**Mean nearest-neighbour distance and band gap for sheets that contain titanium**

Given below: mean nearest-neighbour distance and band gap of 9 sheets that contain titanium. All values were calculated with AM05, using SIESTA.

| crystal | mean nearest-neighbour distance (Å) | band gap (eV) |
|---|---|---|
| Ti2GeO2 | 1.9760 | 0.000 |
| TiCl3 | 2.4060 | 0.000 |
| Zr2HfTiTe8 | 2.8314 | 0.000 |
| TiCdBr3Cl3 | 2.4496 | 1.688 |
| TiClO | 2.1331 | 0.000 |
| TiCdBr6 | 2.5549 | 1.460 |
| TiCdBr5Cl | 2.4994 | 1.497 |
| HfTiTe2Se2 | 2.6533 | 0.000 |
| TiCdBrCl5 | 2.4046 | 1.825 |

Sorting by band gap gives no clear order in the mean nearest-neighbour distance.